Listed here are 17 crystals of three elements with their band gap and mean nearest-neighbour distance. These are calculated values, obtained with LDA+U in VASP, not measurements. Unlike the other columns, the mean atomic mass was not calculated but simply taken from the formula.

| crystal | band gap (eV) | mean atomic mass (u) | mean nearest-neighbour distance (Å) |
|---|---|---|---|
| ZrTi3O8 (C222) | 2.5 | 30.2 | 1.949 |
| CrNiF4 (Cmmm) | 1.0 | 31.1 | 1.943 |
| MnNiF4 (Cmmm) | 2.8 | 31.6 | 1.966 |
| ZrTiO4 (I-4m2) | 2.6 | 33.8 | 1.980 |
| SrTiO3 (cubic perovskite) | 2.2 | 36.7 | 2.102 |
| LaTi2O6 (I-42m) | 0.0 | 36.7 | 1.994 |
| AlCuS2 (R-3m) | 1.5 | 38.7 | 2.169 |
| GeSO (P4/nmm) | 0.0 | 40.2 | 2.244 |
| GaCuS2 (R-3m) | 0.6 | 49.3 | 2.174 |
| RbCdF3 (cubic perovskite) | 2.9 | 51.0 | 2.352 |
| Mg2TeS (P-4m2) | 1.6 | 52.1 | 2.535 |
| LaSn2O6 (I-42m) | 0.0 | 52.5 | 2.075 |
| PbTiO3 (cubic perovskite) | 1.9 | 60.6 | 2.116 |
| BaPbO3 (cubic perovskite) | 0.0 | 78.5 | 2.316 |
| PbSO (P4/nmm) | 0.0 | 85.1 | 2.482 |
| YPtBi (half-Heusler) | 0.0 | 164.3 | 2.859 |
| LuPtBi (half-Heusler) | 0.0 | 193.0 | 2.828 |

As a rule, crystals with a higher mean atomic mass also have a larger mean nearest-neighbour distance, though the tendency is not strict. Compare LaSn2O6 with GeSO: the mean atomic mass of LaSn2O6 is higher (52.5 u against 40.2 u), while its mean nearest-neighbour distance is smaller (2.075 Å against 2.244 Å). This runs against the tendency. Another case that does not follow the tendency involves PbTiO3 and RbCdF3. With 60.6 u, the mean atomic mass of PbTiO3 is higher than the 51.0 u of RbCdF3, while the mean nearest-neighbour distance of PbTiO3 is smaller, 2.116 Å against 2.352 Å.